The table below lists 9 crystals of space group Cmmm with their density, density of states near the Fermi level, mean nearest-neighbour distance and formation energy, all calculated with r2SCAN in VASP.

| crystal | density (g/cm³) | DOS within 0.2 eV of the Fermi level (states/eV per atom) | mean nearest-neighbour distance (Å) | formation energy (eV/atom) |
|---|---|---|---|---|
| Al4CuPt2Ir | 11.3 | 0.3 | 2.5973 | -0.825 |
| In3Ni2Au | 9.7 | 0.5 | 2.6651 | -0.232 |
| Mo2SiGe | 8.2 | 0.8 | 2.5277 | 0.132 |
| Ni2PbO3 | 7.6 | 0.4 | 2.0000 | -0.952 |
| In4TeSeO4 | 7.1 | 0.2 | 2.3982 | -1.112 |
| ScWO4 | 6.9 | 0.3 | 1.9772 | -2.861 |
| Ti4Al3In | 4.8 | 0.8 | 2.8034 | -0.391 |
| BaCr3O4 | 4.7 | 0.2 | 2.0997 | -2.086 |
| TiNbAl6 | 4.0 | 0.3 | 2.6982 | -0.461 |

For the formation energy, the two extremes are Mo2SiGe, at 0.132 eV/atom, and ScWO4, at -2.861 eV/atom. There is a general tendency for the formation energy to be higher in crystals whose density of states near the Fermi level is higher. An exception appears with Ni2PbO3 and TiNbAl6. The formation energy of Ni2PbO3 is lower (-0.952 eV/atom, against -0.461 eV/atom for TiNbAl6), even though Ni2PbO3 has the higher density of states near the Fermi level (0.4 states/eV per atom, against 0.3 states/eV per atom). For the 4 crystals that contain oxygen, the mean formation energy comes to -1.753 eV/atom. The remaining crystals average -0.355 eV/atom.